# Films with (001) faces, calculated ionisation energy, band gap and electron affinity

This table holds calculated ionisation energy, band gap and electron affinity for 7 films with (001) faces. The method is HSE03, and the program is VASP. The geometries come from an earlier relaxation with PBEsol.

```
crystal      crystal structure    film  ionisation energy (eV)  band gap (eV)  electron affinity (eV)
ZrHfO4(001)             P2_1/c  10.7 Å                     7.5            4.9                    2.60
MgO(001)             rock salt  12.6 Å                     6.2            4.7                    1.45
AgCl(001)            rock salt   8.2 Å                     6.1            2.3                    3.82
ThS2(001)                 Pnma  17.1 Å                     5.4            1.9                    3.46
CaS(001)             rock salt   8.5 Å                     5.3            3.3                    1.97
PbTe(001)            rock salt   9.6 Å                     4.7            1.1                    3.60
PbSe(001)            rock salt   9.2 Å                     4.6            1.1                    3.54
```

A larger band gap tends to go with a smaller electron affinity. Compare AgCl(001) with PbSe(001). With 2.3 eV, AgCl(001) has the larger band gap (against 1.1 eV), yet its electron affinity of 3.82 eV is larger than the 3.54 eV of PbSe(001). Electron affinity ranges from 1.45 eV for MgO(001) to 3.82 eV for AgCl(001).